**Data for crystals of space group Immm: volume per atom and minimum direct gap**

For 11 crystals of space group Immm, the volume per atom and minimum direct gap were calculated with r2SCAN, using VASP. The values are given in the table below. The values of the mean atomic mass follow directly from the chemical formula and are not calculated results.

\begin{tabular}{lrrr}
\hline
crystal & volume per atom (Å³) & mean atomic mass (u) & minimum direct gap (eV) \\
\hline
SnPb4S5 & 26.258 & 111 & 0.357 \\
Sn3PbO8 & 12.614 & 58 & 0.822 \\
YSc4N5 & 12.131 & 34 & 0.902 \\
Hf2TeN2 & 18.993 & 103 & 1.193 \\
CdPb2S3 & 24.542 & 104 & 1.572 \\
Y2AlN3 & 12.732 & 41 & 1.622 \\
Y2Al3N5 & 11.127 & 33 & 1.816 \\
Sc2GaN3 & 10.854 & 34 & 2.104 \\
ZrTi3O8 & 11.050 & 30 & 2.510 \\
YAl2N3 & 10.603 & 31 & 2.516 \\
ScAl2N3 & 9.401 & 23 & 2.714 \\
\hline
\end{tabular}

The smallest volume per atom is obtained for ScAl2N3, with 9.401 Å³, and the largest for SnPb4S5, with 26.258 Å³. A larger volume per atom tends to go with a higher mean atomic mass in this table.

An exception is found in Y2Al3N5 and Sc2GaN3: Y2Al3N5 has the larger volume per atom of the two (11.127 Å³ against 10.854 Å³), yet its mean atomic mass is lower than that of Sc2GaN3 (33 u against 34 u). For the 3 crystals that contain lead, the mean volume per atom is 21.138 Å³. For the remaining crystals it is 12.111 Å³.